For this report, the volume per atom and density of 9 crystals that contain arsenic were calculated with PBE using VASP, and the results are collected in the following table. While the other values come from the calculations, the mean atomic mass is fixed by the formula of each crystal.

```
crystal,structure,volume per atom (Å³),density (g/cm³),mean atomic mass (u)
Mo3As,Cu3Au type,15.5,9.7,91
In3SbAs2,P2/m,25.6,6.7,103
As3Se,P-6m2,19.7,6.4,76
GaAs,P6/mmm,19.2,6.3,72
BAs2,CdI2 type,15.0,5.9,54
Ga3B2As,Cmmm,15.2,5.6,51
Ga4BAs3,I-42m,21.0,5.1,64
B2AsN,I-42d,9.5,4.9,28
Al2As5,C2/m,24.3,4.2,61
```

- In most cases, the crystals with a larger volume per atom are also the ones whose mean atomic mass is higher, so the two properties tend to rise together.
- When Al2As5 and Mo3As are compared, the tendency is reversed: Al2As5 has the larger volume per atom, 24.3 Å³ against 15.5 Å³, yet its mean atomic mass is lower, 61 u against 91 u.
- The two ends of the range of volume per atom are In3SbAs2, with the largest volume per atom of 25.6 Å³, and B2AsN, with the smallest volume per atom of 9.5 Å³.